**Computed mean nearest-neighbour distance, density and formation energy of crystals that contain aluminium**

We compute the mean nearest-neighbour distance, density and formation energy of 14 crystals that contain aluminium with SevenNet-0+D3(BJ), using SevenNet, and collect the results in the table.

| crystal | mean nearest-neighbour distance (Å) | density (g/cm³) | formation energy (eV/atom) |
|---|---|---|---|
| Al2O3 (R-3) | 1.847 | 3.8 | −3.0649 |
| YAlSi2O7 (C2/m) | 1.705 | 3.9 | −3.1419 |
| Al2GaSb3 (Imm2) | 2.660 | 4.7 | −0.0965 |
| Al2InN3 (Immm) | 2.031 | 6.0 | −0.7341 |
| ZnAl2Se2S2 (Cmm2) | 2.322 | 3.7 | −0.9556 |
| Y4AlGaIn4N10 (P2/m) | 2.289 | 6.9 | −0.8061 |
| ScAl2InO6 (R3) | 1.927 | 5.1 | −2.8540 |
| Al4Se3S (P3m1) | 2.410 | 3.3 | −0.7312 |
| AlInCu2O4 (P2/m) | 1.898 | 5.8 | −1.5851 |
| AlGaO3 (C2/m) | 1.855 | 4.8 | −2.5464 |
| NbAlPb2O6 (Amm2) | 2.051 | 8.4 | −2.1574 |
| LiAlO2 (P4_12_12) | 1.807 | 2.6 | −2.8241 |
| Al3Ga5Se6S2 (P3m1) | 2.427 | 4.2 | −0.6518 |
| Lu4NbAlO10 (Cc) | 1.936 | 7.4 | −3.3549 |

Crystals with a higher formation energy mostly have a larger mean nearest-neighbour distance as well. One exception involves LiAlO2 and Lu4NbAlO10. The formation energy of LiAlO2 is higher (−2.8241 eV/atom against −3.3549 eV/atom), but its mean nearest-neighbour distance is smaller (1.807 Å against 1.936 Å). Averaged over the 8 crystals that contain oxygen, the formation energy comes to −2.6911 eV/atom, against −0.6625 eV/atom for the rest. At −0.0965 eV/atom, the formation energy of Al2GaSb3 exceeds that of every other crystal here, and at −3.3549 eV/atom, the formation energy of Lu4NbAlO10 falls below all the rest.